**Single layers that contain tellurium compared by energy above the bulk and density of states near the Fermi level**

Calculations with PBE+D3(BJ), run in GPAW 26.7.0, supplied the energy above the bulk and density of states near the Fermi level of the 13 single layers that contain tellurium collected in the table below.

| crystal | energy above the bulk (J/m²) | DOS within 0.2 eV of the Fermi level (states/eV per atom) |
|---|---|---|
| TiSbTe2Se2 | 0.5 | 0.350 |
| Zr2HfSnTe8 | 0.5 | 0.293 |
| HfVTe2Se2 | 0.5 | 0.492 |
| ZrVTe2Se2 | 0.6 | 0.532 |
| HfTaTe4 | 0.6 | 0.527 |
| TiVTe2Se2 | 0.6 | 0.518 |
| VWTeS3 | 0.6 | 0.595 |
| VTe2 | 0.6 | 0.629 |
| TiWMo2Te8 | 0.7 | 0.435 |
| TiMo3Te8 | 0.7 | 0.434 |
| TiVMo2Te8 | 0.7 | 0.554 |
| Ni2TeS | 0.8 | 0.637 |
| Pt2Te2SeS | 0.9 | 0.255 |

The highest density of states near the Fermi level in the table belongs to Ni2TeS, at 0.637 states/eV per atom, while Pt2Te2SeS sits at the other end with 0.255 states/eV per atom. No consistent relation between the density of states near the Fermi level and the energy above the bulk emerges from these values. The 6 crystals in the table that contain vanadium have a mean density of states near the Fermi level of 0.553 states/eV per atom, compared with 0.419 states/eV per atom for the rest. With a density of states near the Fermi level of 0.629 states/eV per atom for VTe2 and 0.637 states/eV per atom for Ni2TeS, the two crystals are nearly matched, but their energy above the bulk is not, at 0.6 J/m² and 0.8 J/m².